## The lattice parameter b and lattice parameter a of crystals of space group Pm that contain silicon

Using SIESTA with RPBE, the lattice parameter b and lattice parameter a were calculated for 9 crystals of space group Pm that contain silicon, and the results are gathered in the table. Whether each of these crystals can be made is not something calculations like these reveal. Some of them exist only on paper.

```
crystal      b (Å)  a (Å)
Mg3In3Si2    4.321  6.858
CoPd4PtSi3   3.471  6.491
PtIrSi       3.795  6.238
Ni3PdPt4Si8  3.501  5.507
Co2Pd2Si3Ge  3.283  5.477
Ni2PdPtSi4   3.464  5.465
NiPtSi2      3.491  5.454
Co2Pt2Si3Ge  3.423  5.420
Co2Ni2Si3Ge  3.192  5.349
```

The largest lattice parameter b in the table belongs to Mg3In3Si2 (4.321 Å), and the smallest to Co2Ni2Si3Ge (3.192 Å). There is a general trend for the lattice parameter a to be larger where the lattice parameter b is larger. Not every crystal follows this pattern. Compare Ni3PdPt4Si8 and CoPd4PtSi3, whose lattice parameter b values are 3.501 Å and 3.471 Å, respectively. Although the lattice parameter b of Ni3PdPt4Si8 is larger, its lattice parameter a (5.507 Å) is smaller than that of CoPd4PtSi3 (6.491 Å). For the series Co2Ni2Si3Ge 3.192 Å, Co2Pd2Si3Ge 3.283 Å, Co2Pt2Si3Ge 3.423 Å, where only one element changes down a group, the lattice parameter b goes up at every step.